Results for crystals of space group P-43m: band gap, volume per atom and shear modulus

Each of the 12 crystals of space group P-43m below is given with its band gap, volume per atom and shear modulus. These were calculated with PBE in VASP.

| crystal | band gap (eV) | volume per atom (Å³) | shear modulus (GPa) |
|---|---|---|---|
| Si4GeC3 | 0.0 | 12.9 | 108 |
| GaB3P4 | 0.4 | 13.8 | 111 |
| Al3GaP4 | 1.7 | 20.9 | 48 |
| Si7Sn | 0.2 | 22.1 | 54 |
| Si5Sn3 | 0.4 | 25.8 | 42 |
| Na3CuCl4 | 1.8 | 27.3 | 4 |
| Zn4Te3Se | 0.9 | 28.0 | 23 |
| Y2Mg3As4 | 1.3 | 29.4 | 16 |
| Ga3InSb4 | 0.0 | 31.6 | 24 |
| SrLi3AlTe4 | 1.4 | 31.9 | 10 |
| Na3CuBr4 | 1.7 | 32.5 | 4 |
| Na3CuI4 | 2.1 | 40.6 | 3 |

At 111 GPa, the shear modulus of GaB3P4 is the highest here. The shear modulus of Na3CuI4, 3 GPa, is the lowest. In general, the larger the volume per atom, the lower the shear modulus. An exception is Ga3InSb4. It has a larger volume per atom than Na3CuCl4 (31.6 Å³ and 27.3 Å³), yet a higher shear modulus (24 GPa and 4 GPa). Crystals that contain sodium, 3 of them, have a mean shear modulus of 4 GPa. The remaining ones have a mean of 48 GPa.

The volumes here come from PBE. They are usually slightly larger than measured, and the densities slightly lower.